Lattice parameter a, band gap and density for a set of crystals of space group P4_2/mnm that contain sulfur

The calculations used PBEsol in VASP and cover 9 crystals of space group P4_2/mnm that contain sulfur. For each, the table gives the lattice parameter a, band gap and density.

\begin{tabular}{lrrr}
\hline
crystal & a (Å) & band gap (eV) & density (g/cm³) \\
\hline
TiS2 & 5.832 & 0.00 & 3.276 \\
WS2 & 5.836 & 0.00 & 7.624 \\
HgS & 7.178 & 0.00 & 7.192 \\
V2MoS6 & 5.699 & 0.00 & 4.189 \\
KNiPS4 & 8.264 & 0.89 & 2.339 \\
CdS & 7.091 & 1.18 & 4.595 \\
ZnS & 6.523 & 2.24 & 3.991 \\
BeS & 5.874 & 3.11 & 2.296 \\
MgS & 6.801 & 3.29 & 1.992 \\
\hline
\end{tabular}

The band gap decreases steadily along the series ZnS 2.24 eV, CdS 1.18 eV, HgS 0.00 eV, in which a single element moves down its group. The band gap mostly decreases as the density increases, so a higher density usually means a smaller band gap. CdS and TiS2 run against this tendency. CdS has the higher density of the two (4.595 g/cm³ against 3.276 g/cm³), yet its band gap is larger (1.18 eV against 0.00 eV). The density is almost equal for KNiPS4 (2.339 g/cm³) and BeS (2.296 g/cm³), whereas the band gap is 0.89 eV and 3.11 eV, respectively.